Using r2SCAN in GPAW 26.7.0, we calculated the minimum direct gaps of 6 crystals of space group P6_3/mmc, and the results are listed below. Structure relaxation was done separately, with HSE06+D3, ahead of the calculations reported here. The mean atomic mass is not a calculated result. It follows directly from the formula.

| crystal | mean atomic mass (u) | minimum direct gap (eV) |
|---|---|---|
| MoSe2 | 84.6 | 1.59 |
| GaSe | 74.3 | 1.55 |
| InS | 73.4 | 1.30 |
| MoS2 | 53.4 | 1.84 |
| GaS | 50.9 | 2.29 |
| AlS | 29.5 | 2.79 |

Of all entries, AlS has the largest minimum direct gap at 2.79 eV, and InS has the smallest minimum direct gap at 1.30 eV. On the whole, mean atomic mass and minimum direct gap pull in opposite directions here: where the mean atomic mass is higher, the minimum direct gap is usually smaller. Exceptions exist. Take MoSe2: its mean atomic mass, 84.6 u, is higher than that of InS, 73.4 u. Yet its minimum direct gap, 1.59 eV, is larger than that of InS, 1.30 eV.